Using MACE with MACE-MPA-0, shear modulus and Debye temperature were calculated for 10 crystals that contain tin. The table gives the results.

| crystal | structure | shear modulus (GPa) | elastic Debye temperature (K) |
|---|---|---|---|
| SnPbO3 | cubic perovskite | 76 | 403.6 |
| ZrSnPb2O6 | P4/mmm | 74 | 408.7 |
| Zr2CoAuSn2 | R3m | 55 | 300.5 |
| MgGeSn2O6 | R3 | 42 | 390.9 |
| Si7Ge8Sn | F-43m | 37 | 351.3 |
| CuPd2Sn | Pmm2 | 33 | 239.4 |
| HfTiSn2S8 | C2/m | 24 | 275.9 |
| Si5Sn2C | Cmm2 | 24 | 301.5 |
| Ba6GeSnO2 | Fm-3m | 23 | 216.6 |
| SnPbBiSbCl2O4 | Amm2 | 15 | 187.3 |

A higher Debye temperature tends to come with a higher shear modulus in this set. Si7Ge8Sn and Zr2CoAuSn2 go against this: Si7Ge8Sn has the higher Debye temperature (351.3 K against 300.5 K), yet its shear modulus is lower, 37 GPa against 55 GPa. The 3 crystals that contain lead have a mean shear modulus of 55 GPa. The others average 34 GPa.